Calculations with PBE in CP2K provide the minimum direct gaps of the 12 crystals with the wurtzite structure gathered in the table below. The crystal structures used here had been relaxed beforehand with PBEsol. The mean atomic mass in the table is not a result of the calculations but follows directly from the chemical formula.

```
crystal	minimum direct gap (eV)	mean atomic mass (u)
ZnO	0.802	40.69
GaN	1.905	41.87
ZnS	2.275	48.72
BP	2.775	20.89
BN	8.315	12.41
CuCl	0.435	49.50
ZnSe	1.362	72.18
CdS	1.234	72.23
LiBr	4.886	43.42
MgO	3.264	20.15
GaP	1.365	50.35
GaAs	0.423	72.32
```

The minimum direct gap and the mean atomic mass tend to run in opposite directions: where the minimum direct gap is larger, the mean atomic mass is mostly lower. Compare ZnS and ZnO. Although the minimum direct gap of ZnS is larger (2.275 eV against 0.802 eV), its mean atomic mass (48.72 u) is higher than the 40.69 u of ZnO. The largest minimum direct gap in the table belongs to BN and the smallest to GaAs, the two values being 8.315 eV and 0.423 eV. Moving down a group of the periodic table, with all else kept the same, the minimum direct gap does not change in one direction: ZnO 0.802 eV, ZnS 2.275 eV, ZnSe 1.362 eV.